# Computed net spin moment per atom, density of states near the Fermi level and degree of spin polarisation near the Fermi level for crystals of four elements

Below are 9 crystals of four elements. For each one the table gives the net spin moment per atom, density of states near the Fermi level and degree of spin polarisation near the Fermi level, as calculated with PBE in GPAW.

| crystal | net moment per atom (μB) | DOS within 0.2 eV of the Fermi level (states/eV per atom) | degree of spin polarisation (%) |
|---|---|---|---|
| FeCoCuAu (Pmm2) | 1.155 | 0.61 | 45.6 |
| CsKFe4As4 (Cmmm) | 0.317 | 0.80 | 66.0 |
| KScRu2O6 (Amm2) | 0.164 | 0.63 | 18.4 |
| Mn2Al2GaPb (P4mm) | 0.673 | 0.37 | 18.6 |
| Co3Pd3Si2Ge (P-6) | 0.269 | 0.89 | 57.2 |
| VCoPt2Si4 (Pm) | 0.170 | 0.56 | 33.8 |
| Al5Co2PtRu2 (P4mm) | 0.030 | 0.42 | 4.9 |
| K2VTlF6 (Fm-3m) | 0.200 | 0.76 | 100.0 |
| AlCoCuIr (F-43m) | 0.277 | 1.05 | 67.9 |

The table spans degree of spin polarisation near the Fermi level values from 4.9 % for Al5Co2PtRu2 up to 100.0 % for K2VTlF6. On the whole, degree of spin polarisation near the Fermi level and density of states near the Fermi level go together here: where the degree of spin polarisation near the Fermi level is higher, the density of states near the Fermi level is usually higher too. Exceptions exist. For VCoPt2Si4, the degree of spin polarisation near the Fermi level is 33.8 % and the density of states near the Fermi level 0.56 states/eV per atom, for KScRu2O6 they are 18.4 % and 0.63 states/eV per atom, so the degree of spin polarisation near the Fermi level of VCoPt2Si4 is higher while its density of states near the Fermi level is lower.